## Crystals that contain oxygen: band gaps

Here are band gaps for 13 crystals that contain oxygen. None of these are measured. They were calculated with LDA in Quantum ESPRESSO 7.5. The crystal structures were relaxed beforehand with rev-vdW-DF2. The mean atomic mass does not depend on the method. It follows from the formula.

```
crystal    structure  band gap (eV)  mean atomic mass (u)
MoO3          P2_1/m           1.71                 35.99
Sn3PbO4           Cm           1.30                 78.42
SnO           Cmc2_1           1.26                 67.35
Ge3Sn5O8          Cm           1.34                 58.71
MoTeO6        Pmn2_1           0.00                 39.94
PdSeO3        P2_1/m           0.98                 46.68
NiO2           P-3m1           0.69                 30.23
TiMnBr2O2       Pmm2           0.00                 49.10
CoH2O2         P-3m1           0.00                 18.59
CdSn3O4         C2/m           0.54                 66.57
GeSn3O4       P4/mmm           0.00                 61.59
WMo3O8         P-6m2           0.48                 49.97
WSO            P-6m2           0.00                 77.30
```

Sorting by band gap gives no clear order in mean atomic mass. The two look unrelated in this set.